**Computed refractive index, Poisson's ratio, shear modulus and longitudinal speed of sound for crystals of space group P2_1/m**

The 7 crystals of space group P2_1/m in the table below were calculated with PBEsol in the unnamed plane-wave code, and for each we give the refractive index, Poisson's ratio, shear modulus and longitudinal speed of sound.

\begin{tabular}{lrrrr}
\hline
crystal & long-wavelength refractive index & Poisson's ratio & shear modulus (GPa) & longitudinal speed of sound (km/s) \\
\hline
ZrHfO4 & 1.774 & 0.336 & 72.26 & 5.901 \\
Lu2Si2O7 & 1.846 & 0.261 & 66.77 & 5.684 \\
Th2BrN2Cl & 2.528 & 0.262 & 44.35 & 4.011 \\
La2Si2O7 & 1.840 & 0.315 & 42.01 & 5.806 \\
TiSnO3 & 2.472 & 0.244 & 27.46 & 4.011 \\
CsAg2BrCl2 & 1.878 & 0.287 & 4.61 & 1.825 \\
CsAg2ICl2 & 1.921 & 0.338 & 3.96 & 1.840 \\
\hline
\end{tabular}

On the whole, the refractive index falls as the longitudinal speed of sound rises. Compare Th2BrN2Cl and CsAg2BrCl2. Th2BrN2Cl has the higher longitudinal speed of sound, 4.011 km/s against 1.825 km/s, yet the refractive index of Th2BrN2Cl, at 2.528, is higher than the 1.878 of CsAg2BrCl2.